**Computed maximum zone-centre phonon frequency without LO shift, elastic constant C12 and effective electron mass of crystals of space group I4/mmm**

Using PBE in CP2K, we computed the maximum zone-centre phonon frequency without LO shift, elastic constant C12 and effective electron mass of 6 crystals of space group I4/mmm. The table summarizes these results.

```
crystal   max. phonon at Γ, no LO shift (cm⁻¹)  C12 (GPa)  electron mass (mₑ)
Ba3Sc2S6                                403.25      43.27               0.999
Sr4Sb2O                                 289.01      18.72               0.197
Li2PdH4                                1882.68       6.16               0.350
Bi2SeO2                                 422.25      64.30               0.148
Sc3In2N5                                610.84      66.94               0.269
SnPb4Te5                                106.12      40.66               0.129
```

In this set, the elastic constant C12 does not follow the maximum zone-centre phonon frequency without LO shift in any clear way.